The lattice parameter a and maximum zone-centre phonon frequency without LO shift of crystals of space group P-4m2

What follows is a table of 14 crystals of space group P-4m2 with their lattice parameter a and maximum zone-centre phonon frequency without LO shift, each value calculated with SevenNet-l3i5+D3(BJ) in SevenNet.

```
crystal     a (Å)  max. phonon at Γ, no LO shift (cm⁻¹)
AlInBi2     4.629                                 225.5
MgHgI4      4.332                                 271.3
HgIF        4.255                                 354.4
GaInP2      3.995                                 348.3
SiPbS4      3.574                                 533.5
MgHgBr4     4.095                                 316.7
HfGeO4      3.443                                 740.0
LuNbO4      3.557                                 670.2
HgIBr       4.326                                 140.5
InAlSb2     4.479                                 290.5
GaInSb2     4.472                                 191.6
AlInAs2     4.171                                 338.9
Hf2NiPtGe2  4.203                                 245.4
YNbO4       3.587                                 654.5
```

The maximum zone-centre phonon frequency without LO shift tends to move opposite to the lattice parameter a, in the sense that crystals whose lattice parameter a is larger mostly have a lower maximum zone-centre phonon frequency without LO shift. An example that does not follow the pattern is HgIF, whose lattice parameter a of 4.255 Å exceeds the 4.095 Å of MgHgBr4, while the maximum zone-centre phonon frequency without LO shift of HgIF (354.4 cm⁻¹) is higher than that of MgHgBr4 (316.7 cm⁻¹). Among the crystals that contain oxygen, of which there are 3, the mean maximum zone-centre phonon frequency without LO shift comes to 688.2 cm⁻¹. The other crystals have a mean of 296.1 cm⁻¹. Of all the crystals in the table, HfGeO4 has the highest maximum zone-centre phonon frequency without LO shift, at 740.0 cm⁻¹, while HgIBr has the lowest, at 140.5 cm⁻¹.